The values of density of states near the Fermi level and Fermi velocity below were calculated, not measured. They cover 8 crystals that contain iridium and were obtained with r2SCAN in GPAW. The geometries used here were relaxed with PBEsol first. The formula of each crystal fixes its mean atomic mass. The calculations play no part in it.

| crystal | structure | mean atomic mass (u) | DOS within 0.2 eV of the Fermi level (states/eV per atom) | mean Fermi velocity (×10⁵ m/s) |
|---|---|---|---|---|
| Li2GaIr | F-43m | 68.96 | 0.3 | 8.83 |
| Co2Ir | CdI2 type | 103.36 | 1.0 | 3.72 |
| CuIr | P4/mmm | 127.88 | 1.4 | 3.61 |
| IrRu | R-3m | 146.64 | 0.9 | 7.45 |
| AlIr2W | Heusler | 148.82 | 1.3 | 2.73 |
| VIr3 | Cu3Au type | 156.90 | 0.5 | 5.29 |
| TaIrWMo | F-43m | 163.24 | 1.0 | 3.81 |
| IrW | Pmma | 188.03 | 0.6 | 6.09 |

Of all entries, CuIr has the highest density of states near the Fermi level (1.4 states/eV per atom). Li2GaIr has the lowest (0.3 states/eV per atom). Sorting by the density of states near the Fermi level roughly sorts the crystals by the Fermi velocity in reverse. IrRu and VIr3 go against the tendency. The density of states near the Fermi level is higher for IrRu, at 0.9 states/eV per atom against 0.5 states/eV per atom. Its Fermi velocity is still higher, at 7.45 ×10⁵ m/s against 5.29 ×10⁵ m/s.